Formation energy and longitudinal speed of sound of crystals of three elements

For 7 crystals of three elements, we calculated the formation energy and longitudinal speed of sound with PET-OMAD-S, running UPET 0.3.1. Here is what came out.

| crystal | structure | formation energy (eV/atom) | longitudinal speed of sound (km/s) |
|---|---|---|---|
| Al4PN3 | Pm-3m | -0.578 | 10.14 |
| ZrVC2 | P4/mmm | -0.548 | 8.53 |
| TiNbC2 | I4_1/amd | -0.823 | 8.41 |
| TiNbAl6 | C2/m | -0.413 | 7.45 |
| BaSiGe | R3m | -0.353 | 4.22 |
| Ga5Sb4As | R3m | -0.145 | 3.97 |
| SiPb2C | Cm | 0.634 | 2.92 |

At the top end of the formation energy column is SiPb2C (0.634 eV/atom), and at the bottom end is TiNbC2 (-0.823 eV/atom). As a rough rule here, the higher the formation energy, the lower the longitudinal speed of sound. A case that breaks the pattern is Al4PN3 next to TiNbC2. Its formation energy is higher, -0.578 eV/atom compared with -0.823 eV/atom, and still its longitudinal speed of sound is higher, 10.14 km/s compared with 8.41 km/s.